**Table of maximum zone-centre phonon frequency without LO shift, Young's modulus, bulk modulus and minimum optical phonon frequency for crystals with the Heusler structure**

The table holds calculated maximum zone-centre phonon frequency without LO shift, Young's modulus, bulk modulus and minimum optical phonon frequency. It covers 9 crystals with the Heusler structure. The method is PBEsol, and the program is VASP.

| crystal | max. phonon at Γ, no LO shift (cm⁻¹) | Young's modulus (GPa) | bulk modulus (GPa) | min. optical phonon at Γ (cm⁻¹) |
|---|---|---|---|---|
| ZrFe2Sn | 242 | 270 | 189.7 | 205.47 |
| AlFe2Mo | 357 | 201 | 246.1 | 203.65 |
| ZrNi2Sn | 194 | 143 | 165.1 | 105.86 |
| ZrAlCu2 | 264 | 138 | 140.8 | 134.69 |
| Li2TiAl | 473 | 117 | 62.0 | 240.63 |
| HfInAu2 | 129 | 85 | 148.8 | 86.09 |
| AgPd2Bi | 145 | 70 | 133.0 | 106.22 |
| Li2CdSn | 311 | 51 | 40.8 | 81.78 |
| LiPdSn2 | 269 | 40 | 81.7 | 77.75 |

Crystals with a higher Young's modulus mostly have a higher bulk modulus as well. Li2TiAl and AgPd2Bi are one exception to this. The Young's modulus of Li2TiAl is higher (117 GPa against 70 GPa). Its bulk modulus is lower (62.0 GPa against 133.0 GPa). The mean bulk modulus is 61.5 GPa for the 3 crystals that contain lithium. For the remaining crystals it is 170.6 GPa.